## Computed mean nearest-neighbour distance and band gap across films that contain lithium

The table below lists the mean nearest-neighbour distance and band gap of 11 films that contain lithium, all calculated with PBEsol in VASP.

```
crystal,crystal structure,film,mean nearest-neighbour distance (Å),band gap (eV)
LiPd(110),CsCl type,10.4 Å,2.5165,0.000
Li2InNi(110),F-43m,4.3 Å,2.5376,0.000
LiZnAgSn2(001),–,"10 Å, Zn at the surface",2.7208,0.000
LiHg3(0001),–,"7 Å, Hg at the surface",3.0381,0.000
Li3Ag(0001),P6_3/mmc,11.6 Å,2.7313,0.000
LiGd(110),CsCl type,5.2 Å,3.2084,0.000
LiAg2(001),P2/m,13.8 Å,2.7613,0.000
LiCdO2(11-20),R-3m,8.0 Å,2.0322,0.000
LiAuPt2(110),–,"8 Å, Li at the surface",2.6730,0.000
LiInO2(110),I4_1/amd,4.6 Å,2.0228,1.085
LiGaO2(11-20),R-3m,7.3 Å,1.9312,2.451
```

Of all entries, LiGaO2(11-20) has the smallest mean nearest-neighbour distance and LiGd(110) the largest, at 1.9312 Å and 3.2084 Å respectively. Looking at band gap and mean nearest-neighbour distance side by side, most crystals with a larger band gap show a smaller mean nearest-neighbour distance.